# A table of crystals of space group Pbcm with their density and volume per atom

The table below lists the density and volume per atom of 6 crystals of space group Pbcm, as calculated with PBE in the unnamed code.

```
crystal  density (g/cm³)  volume per atom (Å³)
ZrO2                5.99                 11.39
P                   2.31                 22.23
Cs                  1.77                124.85
W                  18.40                 16.59
AsO                 4.05                 18.64
Si                  2.76                 16.90
```

The volume per atom ranges from 11.39 Å³ for ZrO2 to 124.85 Å³ for Cs. On the whole, crystals with a higher density have a smaller volume per atom.

One exception is W. Its density of 18.40 g/cm³ exceeds the 5.99 g/cm³ of ZrO2, while its volume per atom, at 16.59 Å³, is larger than that of ZrO2, at 11.39 Å³. Although the volume per atom of W exceeds that of ZrO2, W has the higher density. This follows from the mean atomic mass, which is 184 u for W and only 41 u for ZrO2. Density being mean atomic mass over volume per atom, the heavier atoms more than offset the larger volume.